This table covers 11 crystals of three elements. For each it gives longitudinal speed of sound and maximum zone-centre phonon frequency without LO shift, as calculated with PBEsol using the unnamed plane-wave code.

| crystal | longitudinal speed of sound (km/s) | max. phonon at Γ, no LO shift (cm⁻¹) |
|---|---|---|
| NbAlO4 (Pbcn) | 8.840 | 839.4 |
| GeSnO4 (Cmmm) | 7.321 | 773.8 |
| Ta2VC3 (P-3m1) | 7.167 | 679.0 |
| VWC2 (R3m) | 5.907 | 658.7 |
| Si14SnC (P-42m) | 7.813 | 616.1 |
| ScVSi4 (F222) | 8.252 | 470.4 |
| Ti3MoSi2 (Fmm2) | 7.712 | 465.1 |
| Al2PtIr (P4/mmm) | 5.113 | 397.2 |
| Al4Ni3Ag (Cmmm) | 6.038 | 358.9 |
| AlGa4Sb5 (R3m) | 4.193 | 320.4 |
| HfGeSe4 (I4_1/a) | 4.057 | 248.2 |

A higher longitudinal speed of sound goes with a higher maximum zone-centre phonon frequency without LO shift in most cases here. Compare ScVSi4 and GeSnO4. The longitudinal speed of sound is higher for ScVSi4 (8.252 km/s) than for GeSnO4 (7.321 km/s). The maximum zone-centre phonon frequency without LO shift is lower for ScVSi4 (470.4 cm⁻¹) than for GeSnO4 (773.8 cm⁻¹). The 3 crystals that contain silicon have a mean longitudinal speed of sound of 7.926 km/s. The rest average 6.080 km/s. The longitudinal speed of sound is highest for NbAlO4 (8.840 km/s) and lowest for HfGeSe4 (4.057 km/s).